Values for c-axis Drude plasma energy and elastic constant C33 of 8 crystals that contain silicon come from PBEsol calculations run in VASP.

| crystal | c-axis Drude plasma energy (eV) | C33 (GPa) |
|---|---|---|
| VWSi2Ge2 (P4/mmm) | 1.96 | 406.8 |
| WSiGe (P4/nmm) | 3.14 | 440.8 |
| NbNi2Si2 (I4/mmm) | 4.29 | 331.5 |
| WSi (WC type) | 4.41 | 424.8 |
| Nb2Si2CN (P4mm) | 5.34 | 338.9 |
| LuRu2Si2 (I4/mmm) | 5.46 | 258.8 |
| YOs2Si2 (I4/mmm) | 5.69 | 274.8 |
| YNi2Si2 (I4/mmm) | 5.95 | 238.5 |

A higher elastic constant C33 usually goes with a lower c-axis Drude plasma energy. WSiGe and VWSi2Ge2 go against this: WSiGe has the higher elastic constant C33 (440.8 GPa vs 406.8 GPa), yet its c-axis Drude plasma energy is higher (3.14 eV vs 1.96 eV). The elastic constant C33 ranges from 238.5 GPa for YNi2Si2 to 440.8 GPa for WSiGe. Averaged over the 3 crystals that contain tungsten, the elastic constant C33 is 424.1 GPa, against 288.5 GPa for the rest.